For 8 crystals of space group P-6m2 that contain sulfur, the net spin moment per atom and density of states near the Fermi level were calculated with PBEsol in VASP 6.6.1. The values are collected in the following table.

```
crystal    net moment per atom (μB)  DOS within 0.2 eV of the Fermi level (states/eV per atom)
FeSbTe2S2                       0.2                                                       0.65
VIn2CS                          0.1                                                       0.65
Rb2VCS                          0.3                                                       0.61
Na2VCS                          0.2                                                       0.60
VTl2CS                          0.2                                                       0.59
V2Te2S                          0.2                                                       0.48
Sc2MnSO3                        0.7                                                       0.28
MnZnS2                          1.2                                                       0.24
```

Averaged over the 4 crystals that contain carbon, the density of states near the Fermi level is 0.61 states/eV per atom. For the remaining crystals the mean is 0.41 states/eV per atom. In general, a larger net spin moment per atom goes with a lower density of states near the Fermi level, although the trend is not strict. The comparison of Rb2VCS with V2Te2S departs from the trend: the net spin moment per atom is 0.3 μB for Rb2VCS and 0.2 μB for V2Te2S, but the density of states near the Fermi level is 0.61 states/eV per atom and 0.48 states/eV per atom, so Rb2VCS has the higher value.